I computed the mean nearest-neighbour distance, surface energy and work function of 10 films that contain strontium at the PBEsol level with GPAW, and the table below summarizes the values.

| crystal | crystal structure | film | mean nearest-neighbour distance (Å) | surface energy (J/m²) | work function (eV) |
|---|---|---|---|---|---|
| BaSrSi4(100) | I-4m2 | 6.7 Å | 2.62 | 0.880 | 3.3 |
| SrCo2P2(101) | I4/mmm | 7.1 Å | 2.33 | 1.283 | 4.2 |
| SrLa(11-20) | WC type | 15.4 Å | 3.53 | 0.574 | 2.6 |
| SrPd2As2(100) | I4/mmm | 6.5 Å | 2.61 | 0.918 | 3.9 |
| SrMn2As2(11-20) | P-3m1 | 7.9 Å | 2.50 | 0.918 | 3.4 |
| SrAl4(100) | I4/mmm | 8.8 Å | 2.79 | 0.909 | 3.8 |
| SrAs(10-10) | P-62m | 7.1 Å | 2.80 | 0.891 | 2.9 |
| SrB6(110) | Pm-3m | 8.9 Å | 1.87 | 3.045 | 4.9 |
| SrScSi4(100) | I-4m2 | 4.2 Å | 2.53 | 0.846 | 3.7 |
| SrSi2(11-20) | R-3m | 7.8 Å | 2.56 | 0.982 | 3.0 |

SrLa(11-20) has the largest mean nearest-neighbour distance in the table, at 3.53 Å, while the smallest mean nearest-neighbour distance, 1.87 Å, belongs to SrB6(110). In general, the mean nearest-neighbour distance is smaller where the surface energy is higher, though not in every case. The tendency does not hold for SrAl4(100) and SrScSi4(100). The surface energy of SrAl4(100) is higher (0.909 J/m², against 0.846 J/m² for SrScSi4(100)). Its mean nearest-neighbour distance is larger (2.79 Å, against 2.53 Å).